### Calculated values of band gap and lattice parameter c across crystals of space group P6_422

We report the band gap and lattice parameter c of 7 crystals of space group P6_422. Every value results from a calculation with LDA in VASP.

| crystal | band gap (eV) | c (Å) |
|---|---|---|
| GeO2 | 3.31 | 5.8752 |
| SiO2 | 5.44 | 5.5440 |
| SnO2 | 1.99 | 6.5635 |
| NbSi2 | 0.00 | 6.5546 |
| WSi2 | 0.00 | 6.5816 |
| CO2 | 6.32 | 4.6197 |
| CrSi2 | 0.31 | 6.2825 |

Averaged over the 4 crystals that contain oxygen, the band gap is 4.27 eV. The other crystals give a mean of 0.10 eV. A larger lattice parameter c mostly goes with a smaller band gap in this set. SnO2 and NbSi2 illustrate a departure: the lattice parameter c is 6.5635 Å for SnO2 and 6.5546 Å for NbSi2, but the band gap of SnO2 (1.99 eV) is larger than that of NbSi2 (0.00 eV).